Calculated values of longitudinal speed of sound and maximum zone-centre phonon frequency without LO shift are given below for 6 crystals that contain tantalum. All were obtained with MACE-MPA-0 using MACE.

```
crystal            longitudinal speed of sound (km/s)  max. phonon at Γ, no LO shift (cm⁻¹)
Ta3GaRu2 (P4/mmm)                               4.639                                 178.1
TaNbCoRu5 (Immm)                                5.754                                 214.4
TaVN2 (P-6m2)                                   6.038                                 457.4
NaLiTa2O6 (R32)                                 6.049                                 919.5
Ta2W2C3N (Fmm2)                                 6.388                                 597.2
TaNbC2 (Pmm2)                                   6.409                                 504.9
```

The highest maximum zone-centre phonon frequency without LO shift in the table is found for NaLiTa2O6 (919.5 cm⁻¹), the lowest for Ta3GaRu2 (178.1 cm⁻¹). Where the longitudinal speed of sound is higher, the maximum zone-centre phonon frequency without LO shift is, as a rule, higher too. Against this trend, the maximum zone-centre phonon frequency without LO shift of TaNbC2 (504.9 cm⁻¹) is lower than that of NaLiTa2O6 (919.5 cm⁻¹), even though the longitudinal speed of sound of TaNbC2 (6.409 km/s) is higher than that of NaLiTa2O6 (6.049 km/s).